Calculated with r2SCAN+rVV10 in VASP 6.6.1, the minimum direct gaps of 11 crystals of space group I4/mmm are collected in the table below. Relaxation of the crystal structures had been carried out with r2SCAN beforehand. Unlike the other columns, the mean atomic mass is taken from the formula rather than calculated.

| crystal | minimum direct gap (eV) | mean atomic mass (u) |
|---|---|---|
| Sr3Hf2O7 | 4.471 | 61.0 |
| Sr3Zr2O7 | 3.949 | 46.4 |
| Ba2SnO4 | 3.778 | 65.3 |
| Sr4Sb2O | 1.427 | 87.1 |
| Sc2AlN3 | 0.778 | 26.5 |
| BaCu2S2 | 0.714 | 65.7 |
| Na5Sr2Bi3 | 0.558 | 91.7 |
| K5Sr2Bi3 | 0.386 | 99.8 |
| Sn4PbTe5 | 0.278 | 132.0 |
| Cs5Sr2Bi3 | 0.221 | 146.7 |
| Rb5Sr2Bi3 | 0.185 | 123.0 |

Minimum direct gap and mean atomic mass tend to move in opposite directions here, with some exceptions. Against the tendency, Sr3Hf2O7 shows a larger minimum direct gap than Sc2AlN3 (4.471 eV vs. 0.778 eV), while its mean atomic mass is higher (61.0 u vs. 26.5 u). Minimum direct gap is not monotonic along the series Na5Sr2Bi3 0.558 eV, K5Sr2Bi3 0.386 eV, Rb5Sr2Bi3 0.185 eV, Cs5Sr2Bi3 0.221 eV, although only a single element moves down its group.